Films with (10-10) faces: mean nearest-neighbour distance and minimum direct gap

Calculations with PBE in CP2K 2026.2 gave the mean nearest-neighbour distance and minimum direct gap listed here. The table holds 7 films with (10-10) faces.

| crystal | crystal structure | film | mean nearest-neighbour distance (Å) | minimum direct gap (eV) |
|---|---|---|---|---|
| AlN(10-10) | P6_3/mmc | 11.4 Å | 1.8968 | 1.90 |
| BP(10-10) | – | 8 Å, B at the surface | 1.9042 | 1.77 |
| InP(10-10) | wurtzite | 7.2 Å | 2.5322 | 1.18 |
| PtTe2(10-10) | CdI2 type | 3.5 Å | 2.6858 | 1.03 |
| HgSe(10-10) | P3_221 | 4.9 Å | 2.6343 | 0.91 |
| InN(10-10) | wurtzite | 12.3 Å | 2.1454 | 0.26 |
| CdTe(10-10) | wurtzite | 4.0 Å | 2.8052 | 1.86 |

Minimum direct gap does not tell us much about mean nearest-neighbour distance here. There is no clear pattern.